For each of 10 point defects in crystals that contain hafnium the table gives maximum shift of a host atom and outward shift of the neighbours from PBEsol calculations run in VASP.

| crystal | crystal structure | defect | max. shift of a host atom (Å) | mean outward shift of neighbours (Å) |
|---|---|---|---|---|
| ZrHfO4 | Pmmn | Hf-on-Zr antisite, cell of 48 atoms | 0.02 | 0.0 |
| ZrHfNb2O8 | I-42m | Hf-on-Nb antisite, cell of 24 atoms | 0.08 | 0.0 |
| ZrHfSe4 | I-4m2 | Zr vacancy, cell of 29 atoms | 0.19 | 0.0 |
| Ba3Hf2TiO9 | P-3m1 | Ba vacancy (site 2 of 2), cell of 29 atoms | 0.12 | 0.0 |
| Hf2Si2PI | P4mm | Si-on-P antisite, cell of 24 atoms | 0.06 | 0.0 |
| Zr2Hf2C3N | R-3m | N vacancy, cell of 31 atoms | 0.05 | 0.0 |
| HfTiCN | R3m | C vacancy, cell of 27 atoms | 0.14 | 0.1 |
| Hf2SiSnO8 | Imm2 | Hf vacancy (site 1 of 2), cell of 23 atoms | 0.24 | 0.1 |
| HfNbO4 | P-42_1m | Hf vacancy, cell of 23 atoms | 0.24 | 0.2 |
| HfTiO4 | I-4m2 | Ti vacancy, cell of 29 atoms | 0.83 | 0.2 |

- Of all entries, the Ti vacancy in HfTiO4 reaches the largest maximum shift of a host atom, 0.83 Å, while the Hf-on-Zr antisite in ZrHfO4 has the smallest maximum shift of a host atom, 0.02 Å.
- Crystals with a larger maximum shift of a host atom tend to have a larger outward shift of the neighbours.
- Not every pair fits. Although the maximum shift of a host atom of the Zr vacancy in ZrHfSe4 is larger than that of the C vacancy in HfTiCN (0.19 Å, 0.14 Å), its outward shift of the neighbours, 0.0 Å, is smaller than the 0.1 Å of the C vacancy in HfTiCN.
- If the table is split, the 3 crystals that contain titanium come to a mean maximum shift of a host atom of 0.36 Å, the rest to 0.13 Å.